This table holds calculated maximum atomic spin moments for 17 crystals that contain aluminium. The calculations used PBEsol and were run in Quantum ESPRESSO 7.5. Mean atomic mass comes from the chemical formula, not from the calculations.

| crystal | mean atomic mass (u) | max. spin moment of an atom (μB) |
|---|---|---|
| Al2CoCu (P4/mmm) | 44.11 | 0.00 |
| AlRuBi2O6 (R-3) | 64.20 | 0.56 |
| AlInCu3O6 (R3m) | 38.95 | 0.57 |
| Al5Ag2IrRu (Pmm2) | 71.55 | 0.60 |
| AlCoO3 (cubic perovskite) | 26.78 | 0.64 |
| AlFe (CsCl type) | 41.41 | 0.74 |
| Al2FeMo3 (P4mm) | 66.28 | 0.96 |
| NbMn2Al (Heusler) | 57.44 | 1.14 |
| AlCoNi (P3m1) | 48.20 | 1.33 |
| AlFeBi2O6 (C2/m) | 59.68 | 1.98 |
| MnAlCuSn (P4mm) | 66.04 | 2.54 |
| Cr4AlCuS8 (F-43m) | 39.64 | 2.62 |
| AlCo2O4 (spinel) | 29.83 | 2.72 |
| Cr2AlCuTe6 (R3) | 96.01 | 2.75 |
| MnAlIn2O6 (P-3m1) | 40.76 | 2.95 |
| Al2FeRuO6 (R3) | 30.69 | 3.29 |
| MnAl2Ni3 (P4/mmm) | 47.50 | 3.31 |

MnAl2Ni3 has the largest maximum atomic spin moment in the table, at 3.31 μB. Al2CoCu has the smallest, at 0.00 μB. We find no clear trend of the mean atomic mass with the maximum atomic spin moment in this set.